### Maximum atomic spin moments for crystals that contain nickel

Below are the maximum atomic spin moments of 19 crystals that contain nickel. These were computed, not measured. We used vdW-DF-C09 as run in SIESTA. We did not relax the structures here. That had been done earlier with PBEsol. The mean atomic mass came from the formula alone, not from the calculations.

| crystal | max. spin moment of an atom (μB) | mean atomic mass (u) |
|---|---|---|
| MgTi2NiO6 (R3) | 1.5 | 27.5 |
| V2NiO6 (P-1) | 1.4 | 28.5 |
| La2TiNiO6 (Fm-3m) | 1.5 | 48.0 |
| MnFe2Ni5 (Cmmm) | 2.6 | 57.5 |
| FeNi3 (Cu3Au type) | 2.8 | 58.0 |
| MnCoNi6 (P4/mmm) | 3.2 | 58.3 |
| CoNi2Cu2 (I4/mmm) | 1.6 | 60.7 |
| Fe7CoNi5Pd (P4mm) | 2.6 | 60.7 |
| MnNi6Pd (P4/mmm) | 3.0 | 64.2 |
| Fe3Co4Ni4Pt (Pmm2) | 2.7 | 69.4 |
| Ni2Cu2Rh (I4/mmm) | 0.5 | 69.5 |
| MnFe2Ni6Pd3 (Pmm2) | 3.3 | 69.8 |
| Co2NiAg (R3m) | 1.7 | 71.1 |
| MnFe2Ni5Pd4 (Pmm2) | 3.4 | 73.8 |
| Fe2Ni5Pt (Pmm2) | 2.9 | 75.0 |
| Ni3Cu3Ag2Pd4 (P3m1) | 0.7 | 84.0 |
| Ni2Cu2Ir (I4/mmm) | 0.5 | 87.3 |
| NiAgRh6 (P-6m2) | 0.8 | 98.0 |
| NiAgIr6 (P-6m2) | 0.2 | 165.0 |

We looked for a link between maximum atomic spin moment and mean atomic mass. The table showed none that was clear. The 5 crystals that contain manganese had a mean maximum atomic spin moment of 3.1 μB. The others averaged 1.5 μB. Of all the crystals, MnFe2Ni5Pd4 reached the largest maximum atomic spin moment: 3.4 μB. NiAgIr6 had the smallest maximum atomic spin moment: 0.2 μB.